## Calculated density, transverse speed of sound and Young's modulus for crystals that contain zinc

All 13 crystals that contain zinc in the table were run through LAMMPS with Stillinger-Weber to obtain their density, transverse speed of sound and Young's modulus.

```
crystal      structure  density (g/cm³)  transverse speed of sound (km/s)  Young's modulus (GPa)
ZnCd2Te3            C2             5.82                              1.87                   53.1
ZnCdTe2         Pmc2_1             5.79                              1.86                   52.7
Zn2Cd5Se6S         R3m             5.52                              2.39                   80.1
Zn3CdSe4         P-43m             5.42                              2.38                   79.7
ZnCd2Se3          Imm2             5.62                              2.32                   77.2
Zn2Cd3Te3S2        R3m             5.52                              2.09                   63.2
Zn6HgTe7           R3m             6.06                              1.77                   50.5
ZnCd2Te3            Pm             5.82                              1.87                   53.3
ZnCd3Te2Se2       Amm2             5.78                              2.09                   65.2
Zn2CdHgS4           Cm             5.34                              2.49                   87.6
ZnCdHgSe3         C222             6.53                              1.96                   65.7
Zn4TeSe2S        I-42m             5.11                              2.56                   87.6
Zn2CdSe2S           P1             5.13                              2.55                   86.3
```

Set side by side, density and transverse speed of sound mostly run against each other, a higher density going with a lower transverse speed of sound. Compared with ZnCdTe2, ZnCdHgSe3 has a higher density, 6.53 g/cm³ against 5.79 g/cm³, and nevertheless a higher transverse speed of sound, 1.96 km/s against 1.86 km/s. At the top of the range sits ZnCdHgSe3, with a density of 6.53 g/cm³. Zn4TeSe2S is at the bottom with 5.11 g/cm³.